We look at the effective electron masses of 8 crystals of space group Pm. The numbers are calculated, not measured. The method is PBEsol, and the program is Quantum ESPRESSO. The crystal structures were relaxed beforehand with PBE. Mean atomic mass needs no calculation of the crystal. The formula fixes it.

```
crystal       mean atomic mass (u)  electron mass (mₑ)
BeCd2HgS4                       70               0.132
MgZnCd2Te3Se                    97               0.083
Hf2GeN4                         69               0.404
SiGe5N8                         36               0.268
Si2GeN4                         26               0.412
BaSrTi2O6                       42               0.755
BeCd2HgSe4                      94               0.055
K2PH4N                          16               0.425
```

BaSrTi2O6 has the largest effective electron mass here, 0.755 mₑ. BeCd2HgSe4 has the smallest, 0.055 mₑ. Look at the mean atomic mass and the effective electron mass side by side. Where the mean atomic mass is higher, the effective electron mass is mostly smaller. An exception appears with BaSrTi2O6 and Si2GeN4. Of the two, BaSrTi2O6 has the higher mean atomic mass: 42 u versus 26 u. Its effective electron mass, however, is larger: 0.755 mₑ versus 0.412 mₑ. Split the table into two groups. The 3 crystals that contain cadmium average 0.090 mₑ in effective electron mass. The rest average 0.453 mₑ.